Here are 6 crystals that contain mercury with their volume per atom, Fermi velocity, density and Poisson's ratio. The values come from PBEsol calculations run in GPAW 26.7.0.

| crystal | structure | volume per atom (Å³) | mean Fermi velocity (×10⁵ m/s) | density (g/cm³) | Poisson's ratio |
|---|---|---|---|---|---|
| HgO | rock salt | 14.217 | 3.294 | 12.6 | 0.456 |
| HgTe | NiAs type | 27.527 | 7.146 | 9.9 | 0.393 |
| HgPd | P4/mmm | 17.060 | 9.967 | 14.9 | 0.382 |
| HgTe | rock salt | 27.095 | 8.510 | 10.1 | 0.344 |
| CaHg | CsCl type | 25.906 | 7.963 | 7.7 | 0.268 |
| BaHg | CsCl type | 34.667 | 6.793 | 8.1 | 0.266 |

Broadly, the crystals with a higher Poisson's ratio are the ones with a higher density, though there are exceptions. HgO and HgPd go against it. The Poisson's ratio of HgO is higher than that of HgPd (0.456 and 0.382), but the density of HgO is lower: 12.6 g/cm³ compared with 14.9 g/cm³. The highest Poisson's ratio here belongs to HgO, at 0.456. The lowest Poisson's ratio belongs to BaHg, at 0.266.